**Elastic constant C12 and elastic constant C13 of crystals of space group R3m**

This table covers 17 crystals of space group R3m. It gives their elastic constant C12 and elastic constant C13, calculated with rVV10. The program was the unnamed code.

| crystal | C12 (GPa) | C13 (GPa) |
|---|---|---|
| Ge4SeS3 | 30 | 28 |
| GeTe | 19 | 20 |
| GaInSe2 | 21 | 14 |
| TeCO | 5 | 3 |
| Sc2TeSe2 | 24 | 15 |
| Al2TeSe | 21 | 11 |
| ScSbTe2Se | 25 | 20 |
| ReSeS | 13 | 35 |
| ZnPbTeSe | 23 | 15 |
| GeSe | 26 | 25 |
| InSbSe3 | 39 | 24 |
| InBiS3 | 50 | 22 |
| Ge4Se3S | 27 | 26 |
| CSO | 6 | 2 |
| GeSb2Se4 | 26 | 25 |
| SeCO | 6 | 2 |
| Ga2TeSe | 20 | 13 |

In most cases a higher elastic constant C12 goes with a higher elastic constant C13. This is a tendency, not a law. Compare ScSbTe2Se and ReSeS. The elastic constant C12 of ScSbTe2Se is higher: 25 GPa against 13 GPa. But its elastic constant C13 is lower: 20 GPa against 35 GPa. Split the table. The 3 crystals that contain oxygen average 6 GPa in elastic constant C12. The others average 26 GPa.